### Platinum-doped crystals: density of states near the Fermi level, substitution energy and change in volume per atom

This table holds density of states near the Fermi level, substitution energy and change in volume per atom for 10 platinum-doped crystals. The calculations used HSE06 as implemented in the unnamed plane-wave code.

```
crystal     crystal structure                      defect  DOS within 0.4 eV of the Fermi level (states/eV per atom)  substitution energy (eV)  change in volume (%)
MoP2                   Cmc2_1  Pt-doped, cell of 36 atoms                                                        0.2                     2.327                  0.88
NbN                   WC type  Pt-doped, cell of 36 atoms                                                        0.1                     5.256                  0.45
Ir5Sn7                   I4mm  Pt-doped, cell of 36 atoms                                                        0.2                    -0.340                  0.37
IrGe4                  P3_121  Pt-doped, cell of 30 atoms                                                        0.2                     0.126                  0.34
AlPd                    P2_13  Pt-doped, cell of 32 atoms                                                        0.2                    -0.406                  0.00
In7Pd3                  Im-3m  Pt-doped, cell of 40 atoms                                                        0.2                    -0.140                 -0.01
Ti2Pd                  I4/mmm  Pt-doped, cell of 27 atoms                                                        0.5                    -0.905                 -0.10
CaAl8Au4Si               P4mm  Pt-doped, cell of 28 atoms                                                        0.2                    -1.353                 -0.56
AuSn                NiAs type  Pt-doped, cell of 32 atoms                                                        0.3                    -1.041                 -0.71
Ti                        hcp  Pt-doped, cell of 36 atoms                                                        0.7                    -1.580                 -0.72
```

The highest substitution energy is found for Pt-doped NbN (5.256 eV), the lowest substitution energy for Pt-doped Ti (-1.580 eV). In most cases, the crystal with the higher substitution energy also has the larger change in volume per atom. Not all crystals follow this. Pt-doped NbN has a higher substitution energy than Pt-doped MoP2, 5.256 eV against 2.327 eV. Its change in volume per atom, 0.45 %, is still smaller than the 0.88 % of Pt-doped MoP2. We treat the defects as neutral. Atoms are exchanged with the pure elements.